**Calculated band gap, volume per atom and density of crystals of three elements**

The table below lists the band gap, volume per atom and density of 8 crystals of three elements. All values were calculated with LAK in VASP 6.6.1.

<table>
<tr><th>crystal</th><th>structure</th><th>band gap (eV)</th><th>volume per atom (Å³)</th><th>density (g/cm³)</th></tr>
<tr><td>GaAlP2</td><td>Pmn2_1</td><td>2.2</td><td>20.906</td><td>3.15</td></tr>
<tr><td>SrZrO3</td><td>Amm2</td><td>4.1</td><td>14.629</td><td>5.15</td></tr>
<tr><td>K2MgH4</td><td>I4/mmm</td><td>4.2</td><td>15.382</td><td>1.64</td></tr>
<tr><td>TaSiGe</td><td>F222</td><td>0.0</td><td>15.784</td><td>9.88</td></tr>
<tr><td>Ca3SbAs</td><td>Pmm2</td><td>1.2</td><td>37.144</td><td>2.83</td></tr>
<tr><td>HfTaC2</td><td>P-6m2</td><td>0.0</td><td>11.919</td><td>13.36</td></tr>
<tr><td>LaNbO4</td><td>P-4m2</td><td>1.8</td><td>13.173</td><td>6.21</td></tr>
<tr><td>Ti3TlN</td><td>Pm-3m</td><td>0.0</td><td>15.260</td><td>7.88</td></tr>
</table>

Across most of the table, the crystals with a higher density are the ones with a smaller band gap. This does not hold for SrZrO3 and Ca3SbAs. Although SrZrO3 has the higher density of the two (5.15 g/cm³ against 2.83 g/cm³), its band gap is larger, at 4.1 eV against 1.2 eV.